## Computed band gap, ionisation energy and mean nearest-neighbour distance of films with (010) faces

For 10 films with (010) faces, band gap, ionisation energy and mean nearest-neighbour distance were calculated with PBEsol in VASP and are tabulated below.

| crystal | crystal structure | film | band gap (eV) | ionisation energy (eV) | mean nearest-neighbour distance (Å) |
|---|---|---|---|---|---|
| ZrHfO4(010) | P2_1/c | 7.3 Å | 3.60 | 7.491 | 2.00 |
| TiO2(010) | Pbcn | 11.0 Å | 2.64 | 7.154 | 1.84 |
| MgCd2S3(010) | Imm2 | 18.4 Å | 1.88 | 6.312 | 2.46 |
| AlAuS3(010) | Cc | 11.3 Å | 0.71 | 6.085 | 2.26 |
| Cu2BrCl(010) | Pmc2_1 | 19.9 Å | 0.80 | 5.055 | 2.31 |
| Sb4Te5Se(010) | C2/m | 4.2 Å | 1.13 | 4.842 | 2.72 |
| Y3AlO6(010) | Cm | 5.2 Å | 2.70 | 4.728 | 1.96 |
| Al2GaInSb4(010) | Cm | 11.0 Å | 0.48 | 4.708 | 2.67 |
| Ge2BiSbTe5(010) | Cm | 12.1 Å | 0.51 | 4.591 | 2.81 |
| ScInN2(010) | C2/m | 6.5 Å | 0.30 | 4.396 | 2.12 |

The band gap is largest for ZrHfO4(010), at 3.60 eV, and smallest for ScInN2(010), at 0.30 eV. Ionisation energy and band gap tend to increase together across the table. Compared with Y3AlO6(010), AlAuS3(010) has a higher ionisation energy, 6.085 eV against 4.728 eV, but a smaller band gap, 0.71 eV against 2.70 eV. Crystals that contain oxygen (3 in total) average 2.98 eV in band gap, the others 0.83 eV.